Using SevenNet, the Young's modulus and bulk modulus were calculated at the SevenNet-0 level for 11 crystals that contain titanium, and the values are summarised in the following table.

```
crystal	structure	Young's modulus (GPa)	bulk modulus (GPa)
Ti4CN3	C2/m	389.8	279.61
Ti2TaSiC2	P-6m2	237.6	205.76
TiTaNbCo9	Amm2	160.8	203.12
Sr3TiRu2O9	Cmmm	167.7	158.79
TiMnZnO4	Imma	133.7	143.37
TiAl8Co4	I4/mmm	137.2	131.79
MgTiB2O6	R-3	178.2	127.02
YTi2CuO6	Pmn2_1	111.9	104.50
HfTi2NbPb4O12	Amm2	125.9	101.29
Zr3Ti3Al2Ni	Amm2	46.8	97.78
Ba2TiNbTe6	P-3m1	10.0	30.38
```

At 279.61 GPa, the bulk modulus of Ti4CN3 is the highest in the set. The lowest value, 30.38 GPa, belongs to Ba2TiNbTe6. The Young's modulus and the bulk modulus broadly increase together across the table. MgTiB2O6 and TiTaNbCo9 depart from this pattern: with 178.2 GPa against 160.8 GPa, MgTiB2O6 has the higher Young's modulus, yet its bulk modulus of 127.02 GPa is lower than the 203.12 GPa found for TiTaNbCo9.